# Crystals of four elements: mean nearest-neighbour distance and density

Listed below are 9 crystals of four elements. For each, the mean nearest-neighbour distance and density were calculated with PET-OMat-S, using UPET 0.3.1.

| crystal | structure | mean nearest-neighbour distance (Å) | density (g/cm³) |
|---|---|---|---|
| Hf2MnAl2Mo | Amm2 | 2.689 | 9.320 |
| Co2Ni2SiGe | Pm | 2.328 | 8.262 |
| NbWSi3Ge | Amm2 | 2.674 | 8.200 |
| FeCo3Ni4B4 | Amm2 | 2.113 | 8.125 |
| Cr2BiPO6 | R3 | 1.828 | 5.700 |
| AlGaCu2O4 | Imm2 | 1.895 | 5.532 |
| Sc2Ga3InN6 | P31m | 2.010 | 5.121 |
| LiScCu2O4 | P4/mmm | 2.021 | 4.837 |
| Sc2AlGaO6 | Cm | 1.913 | 4.119 |

The highest density in the table belongs to Hf2MnAl2Mo, at 9.320 g/cm³. The lowest belongs to Sc2AlGaO6, at 4.119 g/cm³. Crystals with a higher density mostly have a larger mean nearest-neighbour distance as well. This is a tendency, and exceptions occur. Cr2BiPO6 and LiScCu2O4 form an exception. The density of Cr2BiPO6 is 5.700 g/cm³, against 4.837 g/cm³ for LiScCu2O4. The mean nearest-neighbour distance of Cr2BiPO6 is 1.828 Å, which is smaller than the 2.021 Å of LiScCu2O4. For the 3 crystals that contain scandium, the density averages 4.692 g/cm³. For all others it averages 7.523 g/cm³.